## Calculated ionisation energy, electron affinity and minimum direct gap of films that contain magnesium

The table below lists the ionisation energy, electron affinity and minimum direct gap of 12 films that contain magnesium, calculated with HSE06@PBE in GPAW 26.7.0. The crystal structures were relaxed beforehand with r2SCAN.

| crystal | crystal structure | film | ionisation energy (eV) | electron affinity (eV) | minimum direct gap (eV) |
|---|---|---|---|---|---|
| MgZn2O3(010) | Imm2 | 9.7 Å | 7.60 | 4.1 | 3.546 |
| MgGeP2(110) | I-42d | 4.1 Å | 6.08 | 4.0 | 2.154 |
| Mg3HgSe2S2(11-20) | P3m1 | 8.3 Å | 6.65 | 3.7 | 2.951 |
| MgS2(11-20) | R-3m | 3.9 Å | 6.33 | 3.6 | 2.989 |
| MgZnO2(001) | – | 8 Å, Zn at the surface | 6.28 | 3.1 | 4.271 |
| MgSe(001) | rock salt | 13.6 Å | 5.85 | 3.1 | 3.083 |
| MgPbSeS(11-20) | P-6m2 | 3.9 Å | 5.88 | 3.1 | 2.754 |
| Mg2PCl(11-20) | P-6m2 | 13.4 Å | 5.44 | 3.1 | 2.367 |
| Mg4Se3S(11-20) | P-6m2 | 4.5 Å | 6.48 | 3.0 | 3.485 |
| MgCdTe2(11-20) | P3m1 | 4.6 Å | 6.29 | 3.0 | 3.312 |
| Mg2Ge(111) | antifluorite | 14.7 Å | 3.47 | 2.6 | 1.379 |
| MgO(001) | – | 8 Å, Mg at the surface | 6.51 | 1.3 | 5.162 |

At 5.162 eV, MgO(001) has the largest minimum direct gap in the table, and Mg2Ge(111), at 1.379 eV, has the smallest. As a rule, though with some exceptions, the ionisation energy is higher for crystals whose minimum direct gap is larger. The tendency does not hold for MgZnO2(001) and Mg3HgSe2S2(11-20): MgZnO2(001) has the larger minimum direct gap of the two, 4.271 eV against 2.951 eV, but its ionisation energy, 6.28 eV, is lower than that of Mg3HgSe2S2(11-20), 6.65 eV.